Below are 7 crystals of space group Cmmm. We calculated their lattice parameter b and density of states near the Fermi level with PBEsol, using the unnamed code.

| crystal | b (Å) | DOS within 0.2 eV of the Fermi level (states/eV per atom) |
|---|---|---|
| LuWO4 | 6.842 | 0.469 |
| ZrTi2N | 8.422 | 0.446 |
| ZrTi2O | 8.337 | 0.635 |
| LaWO4 | 7.147 | 0.385 |
| ScWO4 | 6.947 | 0.341 |
| AlWO4 | 6.648 | 0.218 |
| ZrTi2C | 8.662 | 0.894 |

Compare the lattice parameter b and density of states near the Fermi level columns. Mostly, where the lattice parameter b is larger, the density of states near the Fermi level is higher too. The trend is not strict. For LaWO4 the lattice parameter b is 7.147 Å, for LuWO4 it is 6.842 Å. So LaWO4 has the larger lattice parameter b. But the density of states near the Fermi level of LaWO4 (0.385 states/eV per atom) is lower than that of LuWO4 (0.469 states/eV per atom). Split the table into two groups. The 3 crystals that contain zirconium have a mean density of states near the Fermi level of 0.658 states/eV per atom. The rest have a mean of 0.353 states/eV per atom. Of all crystals in the table, ZrTi2C has the highest density of states near the Fermi level (0.894 states/eV per atom). AlWO4 has the lowest density of states near the Fermi level (0.218 states/eV per atom).